Crystals of four elements: volume per atom and density

For 10 crystals of four elements, volume per atom and density were calculated with PET-OMAD-S using UPET. The results are listed below. The mean atomic mass needs no calculation. It is fixed by the formula.

```
crystal,structure,mean atomic mass (u),volume per atom (Å³),density (g/cm³)
TiWSeS,P3m1,85.68,15.0,9.5
CuPd2AsP,Pmm2,76.46,17.1,7.4
ZnHg2PbS4,R3m,100.25,25.5,6.5
Ba2YTi3O8,P4/mmm,45.37,12.6,6.0
AlGa2BN4,P3m1,29.16,9.8,4.9
Si2Ge2SnC,Imm2,55.36,19.0,4.8
YSc2AlN4,I-4m2,32.73,11.4,4.7
Na2ZrMoO6,R3,32.91,12.1,4.5
Si4GeSn2C,Cm,54.30,20.6,4.4
Mg4TeSeS2,R3m,45.99,25.9,3.0
```

The largest volume per atom in the table belongs to Mg4TeSeS2 at 25.9 Å³, the smallest to AlGa2BN4 at 9.8 Å³. Volume per atom generally follows mean atomic mass: crystals whose mean atomic mass is higher mostly have a larger volume per atom. TiWSeS and Mg4TeSeS2 run against this tendency. TiWSeS has the higher mean atomic mass, 85.68 u against 45.99 u, yet its volume per atom is smaller: 15.0 Å³ against 25.9 Å³.